The table lists band gap, density and lattice parameter a for 6 crystals of space group P-62m that contain phosphorus, calculated with r2SCAN+rVV10 in VASP.

| crystal | band gap (eV) | density (g/cm³) | a (Å) |
|---|---|---|---|
| Ca3Ag3AsP2 | 0.0 | 5.31 | 7.06 |
| CaAgP | 0.0 | 5.03 | 7.01 |
| GaPN2 | 0.0 | 4.54 | 5.48 |
| AlGa2B3P3N3 | 0.5 | 3.06 | 5.51 |
| Al2GaB3P3N3 | 0.5 | 2.69 | 5.48 |
| B6P5N | 0.6 | 2.03 | 5.36 |

Crystals with a larger lattice parameter a mostly have a higher density. Not every pair follows this. For AlGa2B3P3N3 the lattice parameter a is 5.51 Å, for GaPN2 it is 5.48 Å, yet the density of AlGa2B3P3N3, at 3.06 g/cm³, is lower than the 4.54 g/cm³ of GaPN2.